The table below lists the volume per atom, maximum atomic spin moment and density of 7 crystals of space group C2/m, calculated with PBE in the unnamed code. With PBE, volumes are usually somewhat larger than measured, which makes the densities slightly too low.

| crystal | volume per atom (Å³) | max. spin moment of an atom (μB) | density (g/cm³) |
|---|---|---|---|
| KCrO2 | 12.2 | 2.4 | 4.17 |
| Mn5Al2Ga3 | 13.3 | 2.5 | 6.70 |
| VO2 | 11.4 | 0.9 | 4.02 |
| NaCrO2 | 10.4 | 2.4 | 4.27 |
| GdGa3O6 | 13.0 | 6.8 | 5.92 |
| Mn2P2O7 | 11.8 | 4.2 | 3.62 |
| LiCrO2 | 8.8 | 2.3 | 4.27 |

On the whole, a larger maximum atomic spin moment is accompanied by a larger volume per atom. NaCrO2 and VO2 go against this tendency. NaCrO2 has the larger maximum atomic spin moment of the two (2.4 μB against 0.9 μB). Yet its volume per atom is smaller: 10.4 Å³ against 11.4 Å³. Of all entries, GdGa3O6 has the largest maximum atomic spin moment and VO2 the smallest maximum atomic spin moment, at 6.8 μB and 0.9 μB respectively.